# Elastic constant C12, volume per atom, elastic constant C11 and shear modulus of crystals of four elements from calculation

Using SevenNet 0.13.0 with SevenNet-l3i5, the elastic constant C12, volume per atom, elastic constant C11 and shear modulus were calculated for 12 crystals of four elements, and the table below presents them side by side.

```
crystal      structure  C12 (GPa)  volume per atom (Å³)  C11 (GPa)  shear modulus (GPa)
ZnHgTeSe          P3m1         34                30.068       59.7                 14.2
Al2In4As3P3       P3m1         39                26.042      102.3                 29.9
AlB2SbP2          P3m1         42                16.307      148.6                 57.2
TiCdCu2Se4       I-42m         51                24.230       68.2                 14.2
Al6CoNiRu         P3m1         85                15.549      121.8                 18.9
Mn6CoIrN2        Fm-3m         98                11.161      159.4                 34.6
TaNbAg2O6           R3        112                12.674      185.5                 22.1
In2GeSnO6           R3        113                13.253      213.6                 43.5
ZrHfTi2N4       I4/mmm        149                10.926      506.7                136.4
Al2RuBiO6           R3        150                10.674      302.0                 73.3
Sc2CoGeN4        P-6m2        170                12.102      223.0                 35.9
Cr4FeCoB4         P4/m        201                 8.888      429.2                131.5
```

If we order the crystals by shear modulus, we see that those with a higher shear modulus mostly also have a higher elastic constant C11, though not in every case. Compare AlB2SbP2 with TaNbAg2O6: AlB2SbP2 has the higher shear modulus, 57.2 GPa against 22.1 GPa, while its elastic constant C11 of 148.6 GPa is lower than the 185.5 GPa of TaNbAg2O6.